## Mean nearest-neighbour distance and surface energy of films that contain oxygen

For 10 films that contain oxygen I computed mean nearest-neighbour distance and surface energy at the PBE+D3 level in CP2K 2026.2. The table gives the values.

```
crystal       crystal structure    film  mean nearest-neighbour distance (Å)  surface energy (J/m²)
AlNO4(001)                 P2_1   7.9 Å                               1.4011                   -1.1
CsO2(100)                I4/mmm   4.5 Å                               1.9167                    0.3
CuBiTeO(100)             P4/nmm   8.0 Å                               2.3641                    0.6
Sr2CuO3(001)               Immm   6.4 Å                               2.1749                    0.8
Al2O3(100)                 C2/m   5.8 Å                               1.7955                    0.9
TeO2(001)              P4_32_12   5.6 Å                               1.9602                    1.0
ZnCd3O4(010)               C2/m   4.9 Å                               2.0501                    1.3
SnO2(100)                rutile  11.9 Å                               2.0751                    1.3
SiGeO4(010)                  Pc  15.3 Å                               1.6545                    1.8
GeO2(001)              I4_1/amd   4.6 Å                               1.9398                    1.9
```

The mean nearest-neighbour distance and the surface energy do not appear to be related in any clear way here. Although the mean nearest-neighbour distance of CsO2(100) (1.9167 Å) is close to that of GeO2(001) (1.9398 Å), their surface energies differ clearly, at 0.3 J/m² and 1.9 J/m². I find the highest surface energy for GeO2(001) (1.9 J/m²) and the lowest for AlNO4(001) (-1.1 J/m²).